## Effective electron mass and minimum direct gap calculated for crystals that contain gallium

For 14 crystals that contain gallium, the effective electron mass and minimum direct gap were computed at the GLLB-SC level with GPAW. The results are collected in the table. Structural relaxation was carried out in advance with r2SCAN. No calculation is required for the mean atomic mass, which is determined by the formula.

| crystal | structure | mean atomic mass (u) | electron mass (mₑ) | minimum direct gap (eV) |
|---|---|---|---|---|
| Ga3AlAs4 | P3m1 | 67 | 0.07 | 1.2 |
| GaIn3P4 | Amm2 | 67 | 0.10 | 1.3 |
| Ga4As3F3 | Cm | 56 | 0.10 | 1.6 |
| AlGaIn2N4 | Pm | 48 | 0.15 | 1.6 |
| Ga3As2P | Cc | 65 | 0.07 | 1.6 |
| YGaIn2N4 | Pm | 56 | 0.16 | 1.7 |
| Ga2Se3 | Pnma | 75 | 1.05 | 2.4 |
| YGaN2 | P-4m2 | 47 | 0.24 | 2.7 |
| CaGa2Se4 | I-4 | 71 | 0.29 | 3.9 |
| Ga4GeO8 | C2/m | 37 | 0.31 | 4.6 |
| Ga2O3 | R-3c | 37 | 0.27 | 5.1 |
| Al2GaN3 | C222 | 28 | 0.29 | 5.1 |
| AlGa3O6 | R3 | 33 | 0.32 | 5.9 |
| GaH3NF3 | Aem2 | 18 | 0.61 | 9.1 |

- The mean effective electron mass amounts to 0.08 mₑ among the 3 crystals that contain arsenic and to 0.34 mₑ among the rest.
- Crystals with a larger effective electron mass tend to have a larger minimum direct gap as well.
- This tendency is not followed by Ga2Se3 and Ga2O3. Although Ga2Se3 has the larger effective electron mass (1.05 mₑ against 0.27 mₑ), its minimum direct gap is smaller (2.4 eV against 5.1 eV).